**Calculated lattice parameter a and Poisson's ratio of crystals of space group Imm2 that contain selenium**

The table lists 14 crystals of space group Imm2 that contain selenium with their lattice parameter a and Poisson's ratio, calculated with PBEsol in VASP 6.6.1.

| crystal | a (Å) | Poisson's ratio |
|---|---|---|
| Hg3Te2Se | 4.5258 | 0.356 |
| Cd2HgSeS2 | 4.1991 | 0.372 |
| ZnCdHgSe3 | 4.1930 | 0.356 |
| Mg4CdSe4S | 4.1862 | 0.361 |
| ZnCd2Se3 | 4.1807 | 0.349 |
| Mg3Se2S | 4.1297 | 0.358 |
| Zn5Te2Se3 | 4.1151 | 0.301 |
| Zn3CdHgSe5 | 4.1030 | 0.340 |
| In2Se3 | 4.0756 | 0.269 |
| In2Se2S | 4.0687 | 0.267 |
| Mg3SeS2 | 4.0621 | 0.358 |
| BeCd2SeS2 | 3.9156 | 0.333 |
| Ga2Se2S | 3.8082 | 0.232 |
| Al2Se2S | 3.8031 | 0.231 |

As a rule, the Poisson's ratio rises with the lattice parameter a in this table. Zn5Te2Se3 and Mg3SeS2 run against this. Zn5Te2Se3 has the larger lattice parameter a (4.1151 Å against 4.0621 Å), but its Poisson's ratio, 0.301, is lower than the 0.358 of Mg3SeS2.